## The density, mean nearest-neighbour distance and band gap of crystals that contain sulfur

This table holds calculated density, mean nearest-neighbour distance and band gap for 15 crystals that contain sulfur. The method was r2SCAN, run in GPAW 26.7.0.

```
crystal              density (g/cm³)  mean nearest-neighbour distance (Å)  band gap (eV)
Li5PS4Cl2 (Amm2)                1.96                                2.232          3.089
CsNaS (P4/nmm)                  3.43                                3.096          3.086
Na2S (antifluorite)             1.87                                2.825          3.057
Li2CdSiS4 (I-42m)               2.85                                2.261          3.052
ZnS (P4_2/mnm)                  3.97                                2.300          2.895
KInP2S7 (C2)                    2.60                                2.212          2.529
ZrS2 (Pca2_1)                   4.27                                2.537          1.262
CdCu2GeS4 (Pmn2_1)              4.60                                2.297          0.784
InTlAg2S4 (I-4)                 5.47                                2.510          0.238
Ti4FeS8 (C2/m)                  3.78                                2.351          0.000
Au3PS4 (I-42m)                  7.31                                2.252          0.000
GeSnTeS (P4/mmm)                5.55                                2.920          0.000
HfPt2TeSe3S2 (Cm)               7.64                                2.502          0.000
KS (NiAs type)                  2.10                                3.163          0.000
CsIrS2 (R-3m)                   6.28                                2.611          0.000
```

KS has the largest mean nearest-neighbour distance in the table, at 3.163 Å. KInP2S7 has the smallest, at 2.212 Å. Knowing the mean nearest-neighbour distance of a crystal in this table says little about its band gap.